### Crystals of four elements: calculated formation energy and Poisson's ratio

Using UPET 0.3.1 with PET-MAD-S 1.6, we computed the formation energy and Poisson's ratio of 16 crystals of four elements, and the table reports the results.

```
crystal               formation energy (eV/atom)  Poisson's ratio
SiGe4Sn2Pb (Pm)                            0.145           0.2692
Ga3SbPN (P3m1)                            -0.087           0.3250
Ge4Sn4Te7Se (Cm)                          -0.159           0.2383
AlGa3InSb5 (R3m)                          -0.229           0.2680
GeSnSeS (P4/mmm)                          -0.255           0.2725
Al6Sb3As2P (Cm)                           -0.404           0.2652
MgSnAsP (I2_12_12_1)                      -0.404           0.3094
VW3CN3 (P3m1)                             -0.438           0.2792
AlGaAsN (Pmm2)                            -0.473           0.2672
CdAg2SiS4 (I-42m)                         -0.585           0.3716
Ti6AlInC2 (Fm-3m)                         -0.697           0.2898
V2WCN2 (P3m1)                             -0.889           0.1933
Be3CdSeS3 (Amm2)                          -0.931           0.2992
Zn2BeSeS2 (Imm2)                          -1.027           0.2644
Ti3Nb2V2N7 (R3m)                          -1.518           0.2958
ZrHf5C2N4 (C2/m)                          -1.709           0.2088
```

The data give no clear sign that the formation energy depends on the Poisson's ratio. A similar Poisson's ratio does not imply a similar formation energy, as AlGa3InSb5 and Zn2BeSeS2 show: 0.2680 and 0.2644 in Poisson's ratio, but -0.229 eV/atom and -1.027 eV/atom in formation energy. The 4 crystals that contain carbon have a mean Poisson's ratio of 0.2428, the others one of 0.2872.